Here are the density and volume per atom I calculated for 7 crystals that contain tin, using BLYP+D3(BJ) as implemented in VASP. The mean atomic mass is listed only for reference, since it follows from the formula rather than from the calculations.

```
crystal         structure  mean atomic mass (u)  density (g/cm³)  volume per atom (Å³)
CsSnI3   cubic perovskite                   126              4.4                  47.8
SnTe            rock salt                   123              6.4                  32.1
SnTe            CsCl type                   123              7.1                  28.9
Sr3SnO              Pm-3m                    80              5.0                  26.4
AlSn              WC type                    73              4.9                  24.6
SnO2               rutile                    50              6.7                  12.5
Mn3SnH              Pm-3m                    57              8.4                  11.2
```

The mean atomic mass follows the volume per atom fairly well, in the sense that crystals whose volume per atom is larger mostly have a higher mean atomic mass too. SnO2 and Mn3SnH go against the trend. With a volume per atom of 12.5 Å³, SnO2 lies above Mn3SnH at 11.2 Å³, while its mean atomic mass is lower, at 50 u against 57 u. The volume per atom ranges from 11.2 Å³ for Mn3SnH up to 47.8 Å³ for CsSnI3.